The table covers 9 titanium-doped crystals that contain oxygen. Each row gives maximum atomic spin moment and gap between filled and empty levels as calculated with PBE, using GPAW 26.7.0.

| crystal | crystal structure | defect | max. spin moment of an atom (μB) | gap between filled and empty levels (eV) |
|---|---|---|---|---|
| LiIO3 | P6_3 | Ti-doped, cell of 30 atoms | 0.2 | 0.078 |
| NaMnO2 | C2/m | Ti-doped, cell of 32 atoms | 3.6 | 0.099 |
| Y2O3 | Ia-3 | Ti-doped, cell of 40 atoms | 0.7 | 0.530 |
| ScFeBi2O6 | R3 | Ti-doped, cell of 40 atoms | 3.8 | 0.000 |
| LuScB2O6 | R-3 | Ti-doped, cell of 40 atoms | 0.8 | 0.000 |
| KNbO3 | R3m | Ti-doped, cell of 35 atoms | 0.1 | 0.000 |
| YAlO3 | Imma | Ti-doped, cell of 40 atoms | 0.8 | 0.822 |
| La2O3 | Ia-3 | Ti-doped, cell of 40 atoms | 0.7 | 0.241 |
| LaNbO4 | I4_1/a | Ti-doped, cell of 24 atoms | 0.1 | 0.000 |

Here the maximum atomic spin moment and the gap between filled and empty levels seem unrelated, at least in any way the table makes clear.